## On the maximum atomic spin moment and maximum gap near the Fermi level of fluorine interstitials

In this section we turn to 6 fluorine interstitials, whose maximum atomic spin moment and maximum gap near the Fermi level were calculated with HSE06 using VASP and are set out in the table below. Before these calculations were made, the structures had been relaxed with a different method, PBEsol.

```
crystal	crystal structure	defect	max. spin moment of an atom (μB)	max. gap near the Fermi level (eV)
Ge3N4	I-43d	F interstitial, cell of 29 atoms	0.116	2.61
Li4NF	I4_1/a	F interstitial, cell of 25 atoms	0.264	2.57
NaLiAl2Se4	C222_1	F interstitial, cell of 33 atoms	0.372	2.92
ZnF2	P4_2/mnm	F interstitial, cell of 25 atoms	0.464	3.15
Si3PbO8	C2	F interstitial, cell of 25 atoms	0.583	3.41
ZnCo2S4	spinel	F interstitial, cell of 29 atoms	0.917	0.60
```

Of the crystals listed, the F interstitial in Si3PbO8 has the largest maximum gap near the Fermi level, 3.41 eV, and the F interstitial in ZnCo2S4 the smallest, at 0.60 eV. No clear connection between the maximum atomic spin moment and the maximum gap near the Fermi level can be made out in this table.